# Surface energy and density of states near the Fermi level of films with (11-20) faces

The values below are calculated, not measured. They give the surface energy and density of states near the Fermi level of 7 films with (11-20) faces, from r2SCAN runs in the unnamed code.

| crystal | crystal structure | film | surface energy (J/m²) | DOS within 0.2 eV of the Fermi level (states/eV per atom) |
|---|---|---|---|---|
| ZrMoN2(11-20) | P-6m2 | 6.0 Å | 1.871 | 0.79 |
| TiNbAlC(11-20) | P-6m2 | 6.1 Å | 2.660 | 0.61 |
| LaNiSnH2(11-20) | P6_3/mmc | 6.7 Å | 1.249 | 0.53 |
| ZrNbN2(11-20) | P-6m2 | 9.2 Å | 2.479 | 0.50 |
| TaN(11-20) | WC type | 7.4 Å | 3.459 | 0.49 |
| MoB2(11-20) | P6/mmm | 9.1 Å | 2.236 | 0.45 |
| ThPd2H2(11-20) | P6/mmm | 9.2 Å | 1.157 | 0.44 |

The surface energy does not follow the density of states near the Fermi level in any clear way here. ZrMoN2(11-20) has the highest density of states near the Fermi level in the table, 0.79 states/eV per atom. ThPd2H2(11-20) has the lowest, 0.44 states/eV per atom.